The table lists 19 crystals of space group I4/mmm with their elastic constant C13, elastic constant C33 and bulk modulus. All values come from PBEsol calculations run in the unnamed plane-wave code.

\begin{tabular}{lrrr}
\hline
crystal & C13 (GPa) & C33 (GPa) & bulk modulus (GPa) \\
\hline
KCuO & 17 & 63 & 34.2 \\
LaFe2As2 & 96 & 102 & 115.0 \\
Ba3In2O5F2 & 65 & 130 & 96.5 \\
SrVP2 & 52 & 154 & 84.2 \\
YSc2InAs4 & 39 & 154 & 82.3 \\
Ti3Pd2 & 127 & 182 & 147.1 \\
Al2NiPt & 169 & 184 & 178.4 \\
Al4Pt & 67 & 209 & 109.7 \\
AlCu2 & 118 & 217 & 146.2 \\
AgPd3 & 156 & 219 & 179.4 \\
NbAl5Ni2 & 101 & 238 & 145.5 \\
Co2Ni3Si10 & 145 & 243 & 176.2 \\
ThRu2Si2 & 113 & 273 & 180.4 \\
TaNb2 & 147 & 281 & 190.8 \\
NbAl3 & 50 & 284 & 133.5 \\
Cr2Ga & 147 & 303 & 210.6 \\
Nb5W2 & 155 & 314 & 215.4 \\
V7Fe & 151 & 337 & 212.7 \\
ZrPt8 & 222 & 358 & 267.6 \\
\hline
\end{tabular}

In the table, ZrPt8 has the highest bulk modulus. That value is 267.6 GPa. At the other end sits KCuO, with 34.2 GPa. Put the bulk modulus next to the elastic constant C13. Where the bulk modulus is higher, the elastic constant C13 is mostly higher as well. Compare Cr2Ga with Al2NiPt. The bulk modulus is 210.6 GPa for Cr2Ga and 178.4 GPa for Al2NiPt. The elastic constant C13 is 147 GPa for Cr2Ga and 169 GPa for Al2NiPt. So here the trend breaks, since the elastic constant C13 of Cr2Ga is lower.